# Table of density, band gap and mean nearest-neighbour distance for crystals that contain yttrium

None of the numbers below were measured. The density, band gap and mean nearest-neighbour distance of these 10 crystals that contain yttrium were calculated with LDA in VASP.

```
crystal,structure,density (g/cm³),band gap (eV),mean nearest-neighbour distance (Å)
Y3CuN,Pm-3m,5.7,0.000,2.5131
YMg,CsCl type,3.7,0.000,3.2112
CsYAl8,C2/m,3.4,0.000,2.7376
YTaGe2O6,Fm-3m,6.2,1.347,2.1575
Y2SeO2,I4/mmm,5.7,2.130,2.3945
YI3,C2/m,4.9,2.204,2.9762
LaYMgO4,I4mm,6.1,2.627,2.0500
YBiCl2O2,Pmm2,6.5,3.473,2.4659
Ba2YTaO6,C2/m,7.3,3.555,2.1468
Y2ZrSiO7,Cm,4.4,4.582,1.8468
```

Crystals with a larger mean nearest-neighbour distance tend to have a smaller band gap, though not in every case. Not every crystal fits. YI3 has a mean nearest-neighbour distance of 2.9762 Å and Y3CuN one of 2.5131 Å, so the mean nearest-neighbour distance of YI3 is larger. Yet the band gap of YI3 is larger: 2.204 eV against 0.000 eV. The comparison of YBiCl2O2 with YTaGe2O6 also goes against the trend. The mean nearest-neighbour distance of YBiCl2O2 is larger (2.4659 Å versus 2.1575 Å), while its band gap (3.473 eV) is larger than that of YTaGe2O6 (1.347 eV). No crystal in the table exceeds the mean nearest-neighbour distance of YMg, at 3.2112 Å, and none falls below that of Y2ZrSiO7, at 1.8468 Å.